Results for crystals that contain aluminium: volume per atom and estimated Vickers hardness

The table lists volume per atom and estimated Vickers hardness for 11 crystals that contain aluminium. We compute all values with PET-MAD-S 1.6 in UPET 0.3.1.

\begin{tabular}{lrrr}
\hline
crystal & structure & volume per atom (Å³) & estimated Vickers hardness (GPa) \\
\hline
AlGaPN & Pc & 15.2 & 9.7 \\
AlN & zinc blende & 10.4 & 20.0 \\
Al5Ga3As4P4 & Cm & 22.1 & 6.4 \\
AlGa4Sb5 & R3m & 29.0 & 4.2 \\
Al2Ga2SbP3 & Amm2 & 22.4 & 6.0 \\
Al5InAs6 & Pmm2 & 23.7 & 5.6 \\
AlGa2As2P & Imm2 & 22.0 & 6.4 \\
AlGa3P4 & P-4m2 & 20.3 & 7.4 \\
Al2GaSb2As & Cm & 27.0 & 4.8 \\
Al2Ga3Sb2As3 & Imm2 & 25.2 & 5.4 \\
Al2GaSb2As & Imm2 & 27.1 & 4.7 \\
\hline
\end{tabular}

The table shows the estimated Vickers hardness mostly running against the volume per atom: larger volume per atom, lower estimated Vickers hardness. The estimated Vickers hardness is highest for AlN (20.0 GPa) and lowest for AlGa4Sb5 (4.2 GPa).